What follows is a table of 9 point defects in crystals that contain manganese. The maximum shift of a host atom and outward shift of the neighbours in it were calculated at the CHGNet 0.3.0 level with the chgnet package.

\begin{tabular}{lrrrr}
\hline
crystal & crystal structure & defect & max. shift of a host atom (Å) & mean outward shift of neighbours (Å) \\
\hline
Mn3Ni2Si & Fd-3m & Si-on-Ni antisite, cell of 24 atoms & 0.085 & 0.005 \\
MnAl2O4 & spinel & Mn vacancy, cell of 27 atoms & 0.116 & 0.071 \\
MnNiF4 & Cmmm & F vacancy (next to 1 Mn and 2 Ni), cell of 23 atoms & 0.258 & 0.159 \\
MnO & R-3m & O vacancy, +4.5\% biaxial strain in the (0001) plane, cell of 31 atoms & 0.083 & 0.083 \\
Ti2MnNiO6 & R3 & Mn vacancy, cell of 39 atoms & 0.148 & 0.094 \\
TiMnO3 & R3c & Mn-on-Ti antisite, cell of 40 atoms & 0.151 & 0.146 \\
MnSi & P2\_13 & Mn-on-Si antisite, cell of 32 atoms & 0.058 & -0.003 \\
MnRh2O4 & spinel & Mn vacancy, cell of 27 atoms & 0.089 & 0.088 \\
K6MnO4 & P6\_3mc & O vacancy (8-fold site), cell of 43 atoms & 0.424 & 0.289 \\
\hline
\end{tabular}

The largest outward shift of the neighbours in the table belongs to the O vacancy in K6MnO4 (0.289 Å). The smallest belongs to the Mn-on-Si antisite in MnSi (-0.003 Å). Outward shift of the neighbours and maximum shift of a host atom broadly move in the same direction in this set: a larger outward shift of the neighbours tends to come with a larger maximum shift of a host atom. For the O vacancy in MnO and the Si-on-Ni antisite in Mn3Ni2Si, the outward shift of the neighbours is 0.083 Å and 0.005 Å, and the maximum shift of a host atom is 0.083 Å and 0.085 Å. Here the crystal with the larger outward shift of the neighbours has the smaller maximum shift of a host atom, against the tendency. The 6 crystals that contain oxygen have a mean outward shift of the neighbours of 0.129 Å, and the rest have a mean of 0.054 Å.